# A look at mean nearest-neighbour distance, transverse speed of sound and longitudinal speed of sound in crystals that contain phosphorus

Each of the 11 crystals that contain phosphorus in this table comes with its mean nearest-neighbour distance, transverse speed of sound and longitudinal speed of sound, as calculated with r2SCAN in the unnamed code.

<table>
<tr><th>crystal</th><th>structure</th><th>mean nearest-neighbour distance (Å)</th><th>transverse speed of sound (km/s)</th><th>longitudinal speed of sound (km/s)</th></tr>
<tr><td>W2P3N</td><td>Cm</td><td>2.037</td><td>3.31</td><td>6.0</td></tr>
<tr><td>Al2In2As3P</td><td>Pm</td><td>2.473</td><td>2.89</td><td>5.1</td></tr>
<tr><td>In5Sb2P3</td><td>I-4m2</td><td>2.635</td><td>2.33</td><td>4.3</td></tr>
<tr><td>GaIn2P3</td><td>P3m1</td><td>2.456</td><td>2.94</td><td>5.2</td></tr>
<tr><td>In3Sb2P</td><td>I-4m2</td><td>2.719</td><td>2.11</td><td>3.9</td></tr>
<tr><td>CaMgTi2P4</td><td>P4/mmm</td><td>2.604</td><td>4.16</td><td>7.2</td></tr>
<tr><td>AlGa2P3</td><td>I-4m2</td><td>2.364</td><td>3.97</td><td>6.8</td></tr>
<tr><td>WPN</td><td>P3m1</td><td>1.837</td><td>3.88</td><td>6.7</td></tr>
<tr><td>In3As2P</td><td>Imm2</td><td>2.589</td><td>2.41</td><td>4.4</td></tr>
<tr><td>Mn2FeP6C6</td><td>P-31m</td><td>1.711</td><td>3.29</td><td>6.9</td></tr>
<tr><td>CsCd4P3</td><td>R-3m</td><td>2.733</td><td>2.13</td><td>3.8</td></tr>
</table>

CsCd4P3 has the largest mean nearest-neighbour distance in the table, at 2.733 Å, and Mn2FeP6C6 the smallest, at 1.711 Å. There is a clear tendency here for a higher longitudinal speed of sound to come with a smaller mean nearest-neighbour distance.

Compare CaMgTi2P4 with W2P3N. CaMgTi2P4 has a higher longitudinal speed of sound, 7.2 km/s against 6.0 km/s, and still its mean nearest-neighbour distance, at 2.604 Å, is larger than that of W2P3N, at 2.037 Å. A similar longitudinal speed of sound does not guarantee a similar mean nearest-neighbour distance. AlGa2P3 and WPN are close in longitudinal speed of sound (6.8 km/s and 6.7 km/s) yet differ clearly in mean nearest-neighbour distance (2.364 Å and 1.837 Å).